Calculated bulk modulus, band gap and minimum optical phonon frequency of crystals that contain silicon

Calculations with r2SCAN in the unnamed plane-wave code yielded the bulk modulus, band gap and minimum optical phonon frequency of 8 crystals that contain silicon, which are listed below.

```
crystal,bulk modulus (GPa),band gap (eV),min. optical phonon at Γ (cm⁻¹)
Si3C (P-4m2),132,0.00,204.71
MgSiAs2 (I-42d),66,1.53,85.83
W2MoSi6 (C222),232,0.00,162.00
HfWSi (P3m1),161,0.00,108.89
MoSiGe (I4mm),196,0.00,198.32
Y2Sc2Si3 (P-6m2),65,0.00,44.91
Si3Ge (P-4m2),91,0.56,133.96
Li2CdSiS4 (I-4),44,3.74,89.53
```

The bulk modulus tends to be higher where the minimum optical phonon frequency is higher, although the trend is not strict. One departure from the trend involves Si3C and W2MoSi6: Si3C has the higher minimum optical phonon frequency of the two (204.71 cm⁻¹ versus 162.00 cm⁻¹) but the lower bulk modulus (132 GPa versus 232 GPa).